The table lists the mean nearest-neighbour distance and formation energy of 15 crystals of space group R3m, calculated with PET-MAD-S 1.6 in UPET. No calculation is involved in the mean atomic mass. It is fixed by the formula.

| crystal | mean nearest-neighbour distance (Å) | formation energy (eV/atom) | mean atomic mass (u) |
|---|---|---|---|
| Si7Ge4C3 | 2.10 | 0.289 | 37.4 |
| WMoC | 2.14 | -0.074 | 97.3 |
| Zr3GeSnC3 | 2.23 | 0.071 | 62.6 |
| Cs2SI3Br3 | 2.91 | -0.985 | 102.0 |
| GaIn6As5N2 | 2.40 | -0.136 | 82.9 |
| Al3GaInSb5 | 2.68 | -0.242 | 87.4 |
| K2Li2AsBr | 2.89 | -0.902 | 41.2 |
| InBSbAs | 2.30 | 0.100 | 80.6 |
| Zr2Si3C5 | 1.94 | -0.089 | 32.7 |
| TiSiC2 | 1.92 | -0.225 | 25.0 |
| CdPbSe2 | 2.73 | -0.587 | 119.4 |
| ZnSiP2 | 2.25 | -0.297 | 38.9 |
| Tl3AsS3 | 2.60 | -0.427 | 112.0 |
| Sc4In3N7 | 2.26 | -1.241 | 44.5 |
| Mg2Zn3SeS4 | 2.37 | -1.236 | 45.2 |

The mean atomic mass follows the mean nearest-neighbour distance in most cases: a larger mean nearest-neighbour distance, a higher mean atomic mass. Compare K2Li2AsBr and WMoC: mean nearest-neighbour distance 2.89 Å and 2.14 Å, mean atomic mass 41.2 u and 97.3 u. Despite the larger mean nearest-neighbour distance, K2Li2AsBr has the lower mean atomic mass. Of all entries, the mean nearest-neighbour distance is largest for Cs2SI3Br3, at 2.91 Å, and smallest for TiSiC2, at 1.92 Å. Cs2SI3Br3 and K2Li2AsBr have nearly the same mean nearest-neighbour distance (2.91 Å and 2.89 Å) but clearly different mean atomic masses (102.0 u and 41.2 u).